VASP 6.6.1 calculations at the PBEsol level supplied the volume per atom and density of the 10 crystals of space group Pmmm that contain selenium collected here. The mean atomic mass is not a calculated result. It follows directly from the chemical formula.

```json
[
  {"crystal": "Mg3SnTe2Se2", "mean atomic mass (u)": 76, "volume per atom (Å³)": 24.783, "density (g/cm³)": 5.07},
  {"crystal": "Ge4TeSe2S", "mean atomic mass (u)": 76, "volume per atom (Å³)": 21.963, "density (g/cm³)": 5.75},
  {"crystal": "Mg3HgTe2Se2", "mean atomic mass (u)": 86, "volume per atom (Å³)": 23.873, "density (g/cm³)": 5.97},
  {"crystal": "Ge3SnTe2Se2", "mean atomic mass (u)": 94, "volume per atom (Å³)": 24.977, "density (g/cm³)": 6.23},
  {"crystal": "Sn4TeSe2S", "mean atomic mass (u)": 99, "volume per atom (Å³)": 26.732, "density (g/cm³)": 6.15},
  {"crystal": "Pb4SeS3", "mean atomic mass (u)": 125, "volume per atom (Å³)": 26.387, "density (g/cm³)": 7.90},
  {"crystal": "SnPb2Se3", "mean atomic mass (u)": 128, "volume per atom (Å³)": 24.817, "density (g/cm³)": 8.59},
  {"crystal": "Cd2Hg2Te3Se", "mean atomic mass (u)": 136, "volume per atom (Å³)": 26.070, "density (g/cm³)": 8.66},
  {"crystal": "Pb4TeSe2S", "mean atomic mass (u)": 143, "volume per atom (Å³)": 28.956, "density (g/cm³)": 8.22},
  {"crystal": "CdPb3Te3Se", "mean atomic mass (u)": 149, "volume per atom (Å³)": 30.518, "density (g/cm³)": 8.13}
]
```

Sorting the table by mean atomic mass reveals a broad trend: crystals with a higher mean atomic mass mostly have a larger volume per atom too. The rule does not hold for every pair. SnPb2Se3 has a higher mean atomic mass than Sn4TeSe2S (128 u against 99 u), yet a smaller volume per atom (24.817 Å³ against 26.732 Å³). Among the 4 crystals that contain lead, the mean volume per atom is 27.669 Å³, compared with 24.733 Å³ among the others. Replacing one element, step by step, by the one below it in the same group raises the volume per atom throughout: Ge4TeSe2S 21.963 Å³, Sn4TeSe2S 26.732 Å³, Pb4TeSe2S 28.956 Å³.